Below are 7 sulfur vacancies in crystals that contain oxygen. For each one the defect formation energy, outward shift of the neighbours and maximum shift of a host atom were calculated with MACE-MPA-0, using MACE 0.3.16.

<table>
<tr><th>crystal</th><th>crystal structure</th><th>defect</th><th>defect formation energy (eV)</th><th>mean outward shift of neighbours (Å)</th><th>max. shift of a host atom (Å)</th></tr>
<tr><td>MgSO4</td><td>Cmcm</td><td>S vacancy, cell of 35 atoms</td><td>9.13</td><td>-0.4</td><td>1.232</td></tr>
<tr><td>TeSO6</td><td>R-3</td><td>S vacancy, cell of 31 atoms</td><td>9.11</td><td>0.0</td><td>0.113</td></tr>
<tr><td>La2SO2</td><td>P-3m1</td><td>S vacancy, cell of 29 atoms</td><td>4.64</td><td>0.1</td><td>0.070</td></tr>
<tr><td>La4MgS6O</td><td>P6_3mc</td><td>S vacancy (5-fold site), cell of 23 atoms</td><td>3.83</td><td>0.1</td><td>0.309</td></tr>
<tr><td>ZrHfSO3</td><td>Pmm2</td><td>S vacancy, cell of 23 atoms</td><td>3.35</td><td>0.2</td><td>0.240</td></tr>
<tr><td>Bi2S2O</td><td>–</td><td>S vacancy (1-fold site), sheet, cell of 19 atoms</td><td>1.48</td><td>-0.9</td><td>0.909</td></tr>
<tr><td>Al2H2SO3</td><td>–</td><td>S vacancy, sheet, cell of 31 atoms</td><td>0.72</td><td>-1.4</td><td>1.593</td></tr>
</table>

The S vacancy in Al2H2SO3 has the largest maximum shift of a host atom in the table, 1.593 Å. The smallest maximum shift of a host atom belongs to the S vacancy in La2SO2, with 0.070 Å. The outward shift of the neighbours and the maximum shift of a host atom mostly move in opposite ways. A crystal with a larger outward shift of the neighbours usually has a smaller maximum shift of a host atom. Not every pair follows the trend. Take the S vacancy in La4MgS6O and the S vacancy in TeSO6, with an outward shift of the neighbours of 0.1 Å and 0.0 Å. The maximum shift of a host atom values are 0.309 Å and 0.113 Å. So the maximum shift of a host atom of the S vacancy in La4MgS6O is larger, against the trend. The defects are neutral. Their energies are for atoms exchanged with the pure elements.